This table holds calculated Young's modulus, elastic constant C11 and bulk modulus for 9 crystals of space group P-3m1. The calculations were done in UPET at the PET-OMat-S level.

<table>
<tr><th>crystal</th><th>Young's modulus (GPa)</th><th>C11 (GPa)</th><th>bulk modulus (GPa)</th></tr>
<tr><td>MgHfAg2Se4</td><td>27.2</td><td>47</td><td>44.8</td></tr>
<tr><td>LiCu4S4</td><td>43.5</td><td>124</td><td>52.1</td></tr>
<tr><td>MnCrBi2</td><td>71.2</td><td>89</td><td>55.9</td></tr>
<tr><td>InBi2N3</td><td>141.6</td><td>200</td><td>136.9</td></tr>
<tr><td>Ta3Al2W3C4</td><td>304.8</td><td>365</td><td>223.1</td></tr>
<tr><td>Ti3Ta3Al2C4</td><td>306.0</td><td>342</td><td>177.1</td></tr>
<tr><td>ZrHf5N6</td><td>342.8</td><td>420</td><td>249.8</td></tr>
<tr><td>Sc2ZrN3</td><td>372.7</td><td>418</td><td>208.0</td></tr>
<tr><td>ZrTa5C6</td><td>454.7</td><td>527</td><td>292.1</td></tr>
</table>

The highest Young's modulus in the table belongs to ZrTa5C6, at 454.7 GPa. The lowest belongs to MgHfAg2Se4, at 27.2 GPa. On the whole, a higher elastic constant C11 goes together with a higher Young's modulus in this table. The tendency does not hold for LiCu4S4 and MnCrBi2. With 124 GPa against 89 GPa, LiCu4S4 has the higher elastic constant C11, but with 43.5 GPa against 71.2 GPa, its Young's modulus is lower.